Below you find the formation energy, degree of spin polarisation near the Fermi level and density of states near the Fermi level of 8 crystals of three elements. None of these values were measured. They were calculated with PBEsol in GPAW.

\begin{tabular}{lrrr}
\hline
crystal & formation energy (eV/atom) & degree of spin polarisation (\%) & DOS within 0.2 eV of the Fermi level (states/eV per atom) \\
\hline
Co4Ni2Ru (Cm) & 0.083 & 28 & 1.3 \\
InCoAu (P6\_3/mmc) & 0.126 & 48 & 1.0 \\
VMnB (Fmmm) & -0.520 & 1 & 0.9 \\
Fe2Co3Ni3 (Fmmm) & -0.039 & 58 & 0.8 \\
NbMnC (I-4m2) & -0.083 & 22 & 0.7 \\
MnNiAs (Pmm2) & -0.195 & 47 & 0.5 \\
ZrVTe8 (P422) & -0.397 & 17 & 0.4 \\
HfV2O6 (C2) & -2.521 & 87 & 0.2 \\
\hline
\end{tabular}

Let us start with the degree of spin polarisation near the Fermi level. HfV2O6 has the highest degree of spin polarisation near the Fermi level in the table, at 87 %. VMnB has the lowest, at 1 %. Sorting the crystals by degree of spin polarisation near the Fermi level does not sort them by density of states near the Fermi level. No clear link between the two appears here. Some crystals contain manganese. There are 3 of them. On average, their degree of spin polarisation near the Fermi level is 23 %. For the others, the average is 48 %.